### Lattice parameter a and formation energy across crystals of space group P-31c

Below are lattice parameter a and formation energy of 11 crystals of space group P-31c, calculated with PBE using VASP. The mean atomic mass column is taken from the formula, not calculated.

| crystal | a (Å) | formation energy (eV/atom) | mean atomic mass (u) |
|---|---|---|---|
| CrNiAs8 | 6.70 | -0.04 | 71.0 |
| CoWAs8 | 6.66 | -0.05 | 84.2 |
| FeMoAs8 | 6.64 | -0.10 | 75.1 |
| CrNiAs6P2 | 6.54 | -0.08 | 62.2 |
| MnCoAs6P2 | 6.51 | -0.07 | 62.5 |
| NiWP8 | 6.25 | -0.26 | 49.0 |
| FeWP8 | 6.18 | -0.30 | 48.7 |
| CrNiP8 | 6.15 | -0.24 | 35.8 |
| CaLiGaF6 | 5.16 | -3.17 | 25.6 |
| SrLiAlF6 | 5.15 | -3.59 | 26.2 |
| LiMgAlF6 | 4.90 | -3.42 | 19.1 |

CrNiAs8 tops the table in lattice parameter a with 6.70 Å, while LiMgAlF6 sits at the bottom with 4.90 Å. Where the mean atomic mass is higher, the lattice parameter a is mostly larger as well. CoWAs8 breaks the pattern relative to CrNiAs8, with a higher mean atomic mass (84.2 u vs 71.0 u) but a smaller lattice parameter a (6.66 Å vs 6.70 Å). The lattice parameter a averages 5.07 Å over the 3 crystals that contain fluorine and 6.45 Å over the rest.